Minimum direct gap, electron affinity and ionisation energy of sheets that contain tin

For 15 sheets that contain tin I calculated the minimum direct gap, electron affinity and ionisation energy with PBE0@PBE, using GPAW, and collected the results below. Before these calculations, the structures had been relaxed with PBE+D3(BJ).

| crystal | form | minimum direct gap (eV) | electron affinity (eV) | ionisation energy (eV) |
|---|---|---|---|---|
| Sn2BrN | single layer | 1.64 | 4.396 | 5.848 |
| SnSe2 | 5 layers | 2.13 | 4.856 | 6.642 |
| HfSn2Se6 | 2 layers | 2.18 | 5.082 | 6.653 |
| Sn3Se2S4 | 2 layers | 2.26 | 4.716 | 6.963 |
| Hf2SnSe3S3 | 2 layers | 2.34 | 4.931 | 6.745 |
| PtSnSe2S2 | 2 layers | 2.39 | 4.289 | 6.482 |
| GeSnS4 | single layer | 2.61 | 4.975 | 7.439 |
| Sn2SeS3 | 3 layers | 2.65 | 4.706 | 7.294 |
| PtSnS4 | 2 layers | 2.86 | 4.349 | 7.043 |
| SnPbO2 | 4 layers | 2.89 | 2.216 | 4.167 |
| SnS2 | single layer | 3.38 | 4.598 | 7.686 |
| SnO | single layer | 4.30 | 2.337 | 6.398 |
| Mg2SnBr6 | 2 layers | 4.52 | 2.863 | 7.093 |
| BaSnF4 | 2 layers | 5.07 | 1.591 | 6.664 |
| Na2SnH6O6 | 2 layers | 6.21 | 1.410 | 7.624 |

Crystals with a larger electron affinity mostly have a smaller minimum direct gap, though not in every case. Compare GeSnS4 and Sn2BrN: GeSnS4 has an electron affinity of 4.975 eV and Sn2BrN one of 4.396 eV, so GeSnS4 has the larger electron affinity. Its minimum direct gap is larger, though: 2.61 eV for GeSnS4, 1.64 eV for Sn2BrN. SnS2 and PtSnSe2S2 are another exception: SnS2 has the larger electron affinity (4.598 eV against 4.289 eV), yet its minimum direct gap is larger (3.38 eV against 2.39 eV). Of all the crystals here, Sn2BrN has the smallest minimum direct gap, 1.64 eV, and Na2SnH6O6 the largest, 6.21 eV. Averaged over the 3 crystals that contain oxygen, the minimum direct gap is 4.47 eV. For the rest it is 2.84 eV.